# Calculated maximum zone-centre phonon frequency without LO shift and density of crystals that contain indium

Calculations with SevenNet-0 in SevenNet were made for 15 crystals that contain indium, and the maximum zone-centre phonon frequency without LO shift and density obtained from them are listed below.

\begin{tabular}{lrr}
\hline
crystal & max. phonon at Γ, no LO shift (cm⁻¹) & density (g/cm³) \\
\hline
InNi2CuBi (P3m1) & 208.42 & 9.631 \\
In4N3F3 (C2) & 588.97 & 6.403 \\
ScAl2InO6 (R3) & 665.49 & 4.986 \\
ScZn3InO6 (R3m) & 626.74 & 5.289 \\
Cs2InAgBr6 (Fm-3m) & 155.60 & 4.537 \\
ScAlGaInS6 (Cm) & 362.38 & 3.610 \\
AlInS3 (P6\_3/mmc) & 388.32 & 3.721 \\
MgInBi (P4/nmm) & 162.40 & 6.477 \\
In2NiAuPd2 (P3m1) & 154.06 & 11.534 \\
GaIn2SbAs2 (Imm2) & 197.40 & 5.321 \\
YGa2InO6 (R32) & 634.40 & 6.441 \\
Cs2InCuBr6 (Fm-3m) & 144.17 & 4.689 \\
InHg (R-3m) & 67.56 & 9.563 \\
ScInCu2O4 (P312) & 705.92 & 5.325 \\
GaIn2Sb3 (P3m1) & 166.59 & 5.351 \\
\hline
\end{tabular}

The density and the maximum zone-centre phonon frequency without LO shift did not show any clear connection here.